We calculated the band gap and effective hole mass for 15 crystals that contain titanium and collected the results in the table below. The method was LDA, and the program was CP2K. The structures used here came from an earlier relaxation with r2SCAN. The column with the mean atomic mass was taken from the formulas, not from the calculations. Band gaps from LDA usually fall below the measured values.

| crystal | structure | band gap (eV) | hole mass (mₑ) | mean atomic mass (u) |
|---|---|---|---|---|
| TiSnO3 | Amm2 | 1.3 | 0.46 | 42.9 |
| TiGeO3 | Amm2 | 1.8 | 0.69 | 33.7 |
| Ti2N2O | Cc | 1.3 | 1.06 | 27.9 |
| La2Ti2O7 | Cmc2_1 | 2.7 | 3.65 | 44.1 |
| LaTiNO2 | Pmma | 0.7 | 0.39 | 46.6 |
| ZrTiPb2O6 | R3m | 2.6 | 0.62 | 64.9 |
| KLaTiO4 | P4/nmm | 2.3 | 3.99 | 41.4 |
| ZrTiO4 | R-3m | 1.7 | 0.73 | 33.8 |
| Na2La2Ti3O10 | I4/mmm | 2.0 | 1.58 | 36.9 |
| Ti2SnPb3O9 | P4mm | 1.6 | 0.58 | 65.3 |
| TiSnPb2O6 | I4mm | 2.3 | 0.59 | 67.7 |
| PbTiO3 | Amm2 | 1.9 | 0.45 | 60.6 |
| ZrTiO4 | Pmmm | 1.8 | 2.20 | 33.8 |
| MgZrTiO5 | Amm2 | 2.9 | 2.88 | 30.4 |
| Zr3TiSe8 | Pmm2 | 0.3 | 0.25 | 79.4 |

The largest effective hole mass in the table belonged to KLaTiO4, with 3.99 mₑ, and the smallest to Zr3TiSe8, with 0.25 mₑ. As a rule, a larger effective hole mass went along with a larger band gap in this table. The rule was a tendency, and it had exceptions.

Not all crystals followed this. Compared with PbTiO3, Ti2N2O had a larger effective hole mass, 1.06 mₑ against 0.45 mₑ, and still a smaller band gap, 1.3 eV against 1.9 eV. We split the table into two groups. The 4 crystals that contain lanthanum had a mean effective hole mass of 2.40 mₑ, and the rest had a mean of 0.96 mₑ.